The table below collects the lattice parameter a and density for 6 crystals of space group I-42d, computed with SevenNet-0+D3(BJ) in SevenNet 0.13.0. Keep in mind that the mean atomic mass is not an output of the calculations, because the formula fixes it.

| crystal | mean atomic mass (u) | a (Å) | density (g/cm³) |
|---|---|---|---|
| CuBS2 | 34.62 | 4.99 | 4.18 |
| Zn2SiO4 | 31.83 | 7.06 | 4.56 |
| Zn2GeO4 | 38.20 | 7.15 | 5.14 |
| InAlN2 | 42.45 | 4.74 | 5.49 |
| Zn2SnO4 | 44.78 | 7.25 | 6.03 |
| AuBS2 | 67.97 | 5.26 | 7.32 |

Of all the crystals here, Zn2SnO4 gives the largest lattice parameter a, 7.25 Å, and InAlN2 the smallest lattice parameter a, 4.74 Å. As for density and lattice parameter a, I can't see a clear link between them in these numbers. For Zn2SiO4 7.06 Å, Zn2GeO4 7.15 Å, Zn2SnO4 7.25 Å, where one element steps down a group, the lattice parameter a increases from each crystal to the next. If we take just the 3 crystals that contain oxygen, their lattice parameter a averages 7.15 Å, against 5.00 Å for the other crystals.